The table below gives the band gap and mean nearest-neighbour distance of 7 sheets that contain bismuth, calculated with vdW-DF-C09 in SIESTA.

\begin{tabular}{lrrr}
\hline
crystal & form & band gap (eV) & mean nearest-neighbour distance (Å) \\
\hline
VBiC2 & 2 layers & 0.000 & 2.1055 \\
YBi2SbS6 & 2 layers & 0.776 & 2.7011 \\
PbBi2Te4 & single layer & 1.128 & 3.1340 \\
BiSbSe3 & single layer & 0.796 & 2.8780 \\
BiSbTe3 & 2 layers & 0.497 & 3.0646 \\
GeBi2Te4 & single layer & 1.069 & 3.0403 \\
SnBi2Te4 & single layer & 0.874 & 3.1072 \\
\hline
\end{tabular}

Crystals with a larger band gap tend, on the whole, to have a larger mean nearest-neighbour distance as well. An exception can be seen in BiSbSe3, whose band gap (0.796 eV) is larger than that of BiSbTe3 (0.497 eV), while its mean nearest-neighbour distance (2.8780 Å) is smaller than that of BiSbTe3 (3.0646 Å). The band gap is largest for PbBi2Te4 and smallest for VBiC2, at 1.128 eV and 0.000 eV. Of the crystals in the table, 4 contain tellurium. Their mean band gap is 0.892 eV, while that of the others is 0.524 eV.